Table: band gap, density and volume per atom for crystals of four elements

We look at 12 crystals of four elements in this table. The columns hold the band gap, density and volume per atom. Every value was calculated with GPAW 26.7.0 using r2SCAN.

| crystal | structure | band gap (eV) | density (g/cm³) | volume per atom (Å³) |
|---|---|---|---|---|
| Cs2NaYF6 | Fm-3m | 8.100 | 4.4 | 18.4 |
| ZnGaPS | R3m | 2.278 | 4.1 | 20.1 |
| CdBiS2Br | C2/m | 2.130 | 6.1 | 25.4 |
| CsPbICl2 | P4/mmm | 1.824 | 4.3 | 41.2 |
| Cs2Li2Br3Cl | P4mm | 4.921 | 3.5 | 32.5 |
| TiNbMoN3 | Amm2 | 0.000 | 7.6 | 10.2 |
| Ga3AgAs2Te2 | P-4m2 | 0.272 | 5.6 | 26.5 |
| LiMgAgSn | F-43m | 0.000 | 5.7 | 18.7 |
| Li3NbTe3Se | R3m | 1.799 | 3.4 | 35.1 |
| VCu3SeS3 | R3m | 1.109 | 4.3 | 20.2 |
| HfTi2V2Si3 | Pmmm | 0.000 | 6.4 | 14.9 |
| SiSnPbC | Pmm2 | 0.000 | 6.7 | 22.6 |

- A rough rule holds in this set. A higher density tends to come with a smaller band gap. Treat it as a tendency only.
- Not every pair follows the trend. For Cs2NaYF6 the density is 4.4 g/cm³ and the band gap is 8.100 eV. For Li3NbTe3Se they are 3.4 g/cm³ and 1.799 eV. So Cs2NaYF6 has the higher density, but its band gap is larger.
- In this table, 3 crystals contain caesium. Their mean band gap is 4.948 eV. The remaining crystals average 0.843 eV.